Survey of crystals of space group P3m1 that contain carbon: elastic constant C13, formation energy and elastic constant C12

This table gives calculated elastic constant C13, formation energy and elastic constant C12 for 6 crystals of space group P3m1 that contain carbon. The method is MACE-MPA-0, and the program is MACE 0.3.16.

```
crystal	C13 (GPa)	formation energy (eV/atom)	C12 (GPa)
V7GeSnC7	83	0.08	175.8
GeSiC2	60	0.08	109.1
HfTa3P2C2	175	-0.59	141.7
Si6GePb2C7	66	0.37	68.4
Si7C5	62	0.09	74.2
Ti3W3C2N4	209	-0.82	260.6
```

There is a tendency for the formation energy to be lower in crystals whose elastic constant C12 is higher. V7GeSnC7 and HfTa3P2C2 go against the tendency. With 175.8 GPa against 141.7 GPa, the elastic constant C12 of V7GeSnC7 is higher, while its formation energy, 0.08 eV/atom, is higher than that of HfTa3P2C2, −0.59 eV/atom.